## Crystals that contain fluorine: net spin moments per atom

r2SCAN calculations in VASP 6.6.1 supply the net spin moments per atom for the 11 crystals that contain fluorine of this table. The crystal structures were relaxed with PBE+U beforehand. The mean atomic mass is derived from the formula alone.

```
crystal             net moment per atom (μB)  mean atomic mass (u)
KTiFeF6 (Imma)                          0.56                 28.53
SrMgMnF6 (P-31c)                        0.56                 31.21
KTl2FeF6 (Fm-3m)                        0.50                 61.77
Rb2ZrFe3F12 (C2/m)                      0.22                 36.54
BaAlNiF7 (C2/c)                         0.20                 35.60
Ti2NiAgF11 (C2/m)                       0.13                 31.42
Sr4Mg3CoF16 (Cm)                        0.12                 32.76
Ni3Pb2F10 (C2/m)                        0.00                 52.03
NaNiF3 (Pnma)                           0.00                 27.74
KSc2CrF10 (Pmma)                        0.00                 26.50
BaVFeF7 (C2)                            0.00                 37.71
```

No clear link between the net spin moment per atom and the mean atomic mass appears in these data.